Calculations with PET-MAD-S 1.6 in UPET 0.3.1 were carried out for 15 crystals of four elements. The table gives the resulting Young's modulus, elastic constant C11 and elastic constant C13.

```
crystal              Young's modulus (GPa)  C11 (GPa)  C13 (GPa)
CsKHfF6 (P3m1)                        25.0       43.1      17.00
K2SnPbH6 (P4/mmm)                     35.7       66.2       6.12
La4ZnHgSe8 (I-4)                      43.9       71.9      35.71
HgSnPb2Te4 (P4/mmm)                   45.2       66.3      18.12
MgPb2TeSe2 (I4/mmm)                   45.6       81.5      18.19
MgZn5Hg2Te8 (P3m1)                    49.4       68.6      24.95
In5BiSb3P (R3m)                       54.8       75.8      26.12
Ba2AuPtAs2 (P-6m2)                    76.4      114.9      32.97
Zn5TeSe2S2 (I-4m2)                    79.2      111.8      50.00
Ta2NbRu4W (P4mm)                     130.8      340.5     177.73
Si4GeSnC2 (P3m1)                     150.2      180.5      55.40
Al2GaAsN2 (I-4m2)                    169.3      196.3     111.86
NaLiNb2O4 (P-3m1)                    229.0      341.6      39.52
Nb2W2CN (P4mm)                       351.1      404.5     175.95
TiNb2MoN4 (P3m1)                     439.5      456.9     137.99
```

TiNb2MoN4 shows the highest Young's modulus, 439.5 GPa, whereas CsKHfF6 shows the lowest, 25.0 GPa. On the whole, the Young's modulus is higher where the elastic constant C11 is higher, though the tendency is not strict. La4ZnHgSe8 and HgSnPb2Te4 run against this tendency. La4ZnHgSe8 has the higher elastic constant C11 of the two (71.9 GPa against 66.3 GPa), yet its Young's modulus is lower (43.9 GPa against 45.2 GPa). The 3 crystals that contain nitrogen have a mean Young's modulus of 320.0 GPa, the remaining ones a mean of 80.4 GPa.